Calculated minimum direct gap, ionisation energy and electron affinity for sheets that contain selenium

Take 10 sheets that contain selenium. Their minimum direct gap, ionisation energy and electron affinity were worked out with vdW-DF-cx in VASP 6.6.1, and that is what the table shows. The starting point is a set of structures relaxed with PBE+D3(BJ), a different method from the one behind these results.

| crystal | form | minimum direct gap (eV) | ionisation energy (eV) | electron affinity (eV) |
|---|---|---|---|---|
| WMoSe4 | 4 layers | 1.17 | 5.02 | 4.15 |
| WSe2 | 2 layers | 1.62 | 5.08 | 3.83 |
| Al2TeSe | 2 layers | 1.88 | 5.42 | 4.01 |
| Mo2Se3S | 2 layers | 1.31 | 5.51 | 4.36 |
| ZrHf2Se6 | 2 layers | 0.46 | 5.56 | 5.24 |
| GeAsSe | 3 layers | 1.66 | 5.62 | 4.09 |
| PtSe2 | single layer | 1.53 | 5.76 | 4.45 |
| GeSn2Se6 | 3 layers | 0.25 | 5.86 | 5.61 |
| In2SeS | 2 layers | 1.21 | 5.88 | 4.70 |
| SnSe2 | 5 layers | 0.77 | 5.90 | 5.45 |

- If you sort by electron affinity, the minimum direct gaps tend to drop as you go, so a larger electron affinity mostly goes with a smaller minimum direct gap.
- Compare PtSe2 with WMoSe4. The electron affinity is larger for PtSe2 (4.45 eV against 4.15 eV), but the minimum direct gap of PtSe2 is larger (1.53 eV against 1.17 eV).
- GeSn2Se6 comes out with the largest electron affinity in the table, 5.61 eV, while WSe2 has the smallest, 3.83 eV.